**Computed values of maximum atomic spin moments for crystals that contain niobium**

The table below lists the maximum atomic spin moments of 9 crystals that contain niobium, as I calculated them with LAK in VASP. All calculations start from structures that I relaxed earlier with PBEsol. No calculation was needed for the mean atomic mass, since the formula fixes it.

| crystal | max. spin moment of an atom (μB) | mean atomic mass (u) |
|---|---|---|
| TiNb2MoO8 (Pmmm) | 1.73 | 38 |
| TiNbCrN3 (P-3m1) | 2.57 | 39 |
| Ti2TaNbO8 (C2/m) | 0.73 | 41 |
| HfTiNb2O8 (Pmmm) | 0.74 | 45 |
| TaNb2VO8 (C222) | 2.26 | 45 |
| Nb2CrN3 (I4/mmm) | 2.89 | 47 |
| Ta2NbVO8 (Cmm2) | 2.28 | 53 |
| NbFeIr2O8 (Imm2) | 1.07 | 55 |
| TiNbV2Se8 (Cmm2) | 1.63 | 73 |

There is no clear tendency linking the mean atomic mass with the maximum atomic spin moment among these crystals. The maximum atomic spin moment of Nb2CrN3, 2.89 μB, is the largest in the table, and that of Ti2TaNbO8, 0.73 μB, is the smallest.